The table below lists the volume per atom and refractive index of 6 crystals of the CsCl type. All values were calculated with PBEsol in Quantum ESPRESSO.

\begin{tabular}{lrr}
\hline
crystal & volume per atom (Å³) & long-wavelength refractive index \\
\hline
NaBr & 24.6 & 1.80 \\
NaI & 31.7 & 1.96 \\
LiCl & 16.8 & 1.79 \\
TlI & 35.2 & 2.78 \\
LiBr & 20.8 & 1.94 \\
LiI & 27.6 & 2.12 \\
\hline
\end{tabular}

TlI has the largest volume per atom in the table (35.2 Å³), while the smallest volume per atom belongs to LiCl (16.8 Å³). On the whole, the volume per atom tends to be larger where the refractive index is higher. LiBr departs from this tendency: its refractive index is higher than that of NaBr (1.94 against 1.80), yet its volume per atom is smaller (20.8 Å³ against 24.6 Å³).